## Nitrogen vacancies compared by outward shift of the neighbours, defect formation energy and maximum shift of a host atom

What follows is a table of outward shift of the neighbours, defect formation energy and maximum shift of a host atom for 8 nitrogen vacancies, all of it calculated with MACE-MPA-0 in MACE.

| crystal | crystal structure | defect | mean outward shift of neighbours (Å) | defect formation energy (eV) | max. shift of a host atom (Å) |
|---|---|---|---|---|---|
| ZrHf3CN3 | I4mm | N vacancy (next to 4 Hf and 2 Zr), cell of 31 atoms | 0.0 | 3.703 | 0.06 |
| Hf4TiN5 | R-3m | N vacancy (site 2 of 3), cell of 29 atoms | 0.0 | 3.215 | 0.05 |
| Ti2CN | Amm2 | N vacancy (site 2 of 3), cell of 23 atoms | 0.1 | 3.110 | 0.09 |
| AlN | wurtzite | N vacancy, +1% biaxial strain in the (0001) plane, cell of 35 atoms | -0.1 | 2.460 | 0.07 |
| Nb4CN2 | I-4m2 | N vacancy (site 1 of 2), cell of 34 atoms | 0.0 | 1.961 | 0.04 |
| Nb2V2CN3 | Cm | N vacancy (next to 2 Nb and 4 V), cell of 31 atoms | 0.1 | 1.138 | 0.15 |
| Al4InN5 | R3m | N vacancy (site 1 of 5), cell of 39 atoms | -0.1 | 0.890 | 0.17 |
| In2PN | R3m | N vacancy, cell of 27 atoms | 0.0 | 0.312 | 0.74 |

The N vacancy in ZrHf3CN3 has the highest defect formation energy here (3.703 eV), while the N vacancy in In2PN sits at the other end with 0.312 eV. As a rule of thumb, the maximum shift of a host atom and the defect formation energy pull in opposite directions here: where the maximum shift of a host atom is larger, the defect formation energy tends to be lower. The rule does not hold for the N vacancy in ZrHf3CN3 compared with the N vacancy in Nb4CN2. Its maximum shift of a host atom is larger (0.06 Å versus 0.04 Å), but its defect formation energy is higher (3.703 eV versus 1.961 eV). The defects carry no charge, and their energies refer to atoms exchanged with the pure elements.